Using VASP with r2SCAN, band gap and mean nearest-neighbour distance were calculated for 9 crystals that contain yttrium. The table gives the results.

```
crystal   structure  band gap (eV)  mean nearest-neighbour distance (Å)
YAsO3           R3m           4.65                                 1.88
Y2TaNbO8       Immm           2.77                                 2.02
YGa2N3         C2/c           2.12                                 2.09
YGaN2      I4_1/amd           2.09                                 2.05
YAl3B2N6         Cm           1.25                                 1.69
YScIn2N4       P3m1           1.16                                 2.15
YScAl2N4       P4mm           0.63                                 1.99
YB4          P4/mbm           0.00                                 1.90
YIrC2          Amm2           0.00                                 1.87
```

For YAsO3 the mean nearest-neighbour distance is 1.88 Å and for YIrC2 it is 1.87 Å, nearly equal. The band gap, however, is 4.65 eV for YAsO3 and 0.00 eV for YIrC2. Within this set, the band gap cannot be read off from the mean nearest-neighbour distance.